For this part of the report we calculated the work function and density of states near the Fermi level of 14 films that contain tungsten using PBEsol in VASP 6.6.1, and the results are collected in the table. All crystal structures come from an earlier relaxation with PBE.

\begin{tabular}{lrrrr}
\hline
crystal & crystal structure & film & work function (eV) & DOS within 0.2 eV of the Fermi level (states/eV per atom) \\
\hline
TiW4(0001) & R-3m & 4.6 Å & 3.911 & 1.3 \\
WMo(100) & Cmmm & 6.3 Å & 4.100 & 1.3 \\
TiTa2W3(100) & P2/m & 11.2 Å & 3.893 & 1.2 \\
WMo3(0001) & R-3m & 5.5 Å & 4.142 & 1.1 \\
NbW2Mo(010) & Imm2 & 6.8 Å & 4.808 & 1.0 \\
TaWMo(11-20) & P3m1 & 6.8 Å & 4.796 & 1.0 \\
CoWP(010) & Pnma & 5.6 Å & 4.953 & 0.9 \\
TaWSi2Ge2(100) & C2/m & 12.3 Å & 4.296 & 0.6 \\
W2Si3Ge(010) & Amm2 & 9.2 Å & 4.468 & 0.6 \\
WSi2(101) & I4/mmm & 9.0 Å & 5.078 & 0.5 \\
NbWSi4(100) & C2/m & 16.1 Å & 4.315 & 0.5 \\
WP2(010) & Cmc2\_1 & 11.2 Å & 4.934 & 0.4 \\
WO2(100) & rutile & 7.5 Å & 6.141 & 0.4 \\
WMoSi4(100) & C2/m & 15.7 Å & 4.529 & 0.3 \\
\hline
\end{tabular}

The work function is almost the same for CoWP(010) (4.953 eV) and WP2(010) (4.934 eV), while the density of states near the Fermi level differs clearly: 0.9 states/eV per atom against 0.4 states/eV per atom. Crystals with a larger work function mostly have a lower density of states near the Fermi level.

One case that goes against this is NbW2Mo(010) compared with NbWSi4(100). With a work function of 4.808 eV against 4.315 eV, NbW2Mo(010) has the larger work function, but its density of states near the Fermi level of 1.0 states/eV per atom is higher than the 0.5 states/eV per atom of NbWSi4(100). The 5 crystals that contain silicon have a mean density of states near the Fermi level of 0.5 states/eV per atom, compared with 1.0 states/eV per atom for the others.